Calculated maximum gap near the Fermi level and maximum atomic spin moment of point defects in crystals that contain oxygen

This table holds calculated maximum gap near the Fermi level and maximum atomic spin moment for 15 point defects in crystals that contain oxygen. The method is TM, the program VASP. The structures were relaxed beforehand with r2SCAN.

| crystal | crystal structure | defect | max. gap near the Fermi level (eV) | max. spin moment of an atom (μB) |
|---|---|---|---|---|
| CaCl2O4 | – | Ca vacancy, sheet, cell of 27 atoms | 2.1 | 0.08 |
| Y2O3 | P-3m1 | Ba-doped, cell of 45 atoms | 4.1 | 0.11 |
| AlAgSiO4 | I-4 | Ga-doped, cell of 35 atoms | 2.1 | 0.12 |
| PbTiO3 | P4mm | P-doped, cell of 40 atoms | 1.9 | 0.18 |
| GeO2 | P4_12_12 | Ag-doped, cell of 24 atoms | 1.7 | 0.18 |
| LiNbO3 | R3c | 7.14% Te | 2.2 | 0.19 |
| LaAlO3 | R-3c | Hg-doped, cell of 70 atoms | 3.3 | 0.22 |
| SrSiO3 | C2/c | Sb-doped, cell of 30 atoms | 1.7 | 0.25 |
| Ti4Bi2O11 | C2/m | Ge-doped, cell of 51 atoms | 0.9 | 0.33 |
| BaO2 | I4/mmm | Si-doped, cell of 24 atoms | 1.1 | 0.39 |
| Mg2GeO4 | spinel | Ag-doped, cell of 56 atoms | 1.9 | 0.41 |
| CaO | rock salt | 3.7% Ge | 1.4 | 0.71 |
| TiNiO3 | R-3 | 25% Cu | 1.1 | 1.61 |
| SrTiO3 | I4/mcm | Re-doped, cell of 40 atoms | 1.2 | 1.86 |
| SnO2 | P4_2/mnm | Mn-doped, cell of 24 atoms | 1.4 | 2.75 |

A larger maximum atomic spin moment tends to go with a smaller maximum gap near the Fermi level. Mn-doped SnO2 and Ge-doped Ti4Bi2O11 run against this: Mn-doped SnO2 has the larger maximum atomic spin moment (2.75 μB against 0.33 μB), yet its maximum gap near the Fermi level is larger (1.4 eV against 0.9 eV). Of all entries, Mn-doped SnO2 has the largest maximum atomic spin moment (2.75 μB) and the Ca vacancy in CaCl2O4 the smallest (0.08 μB).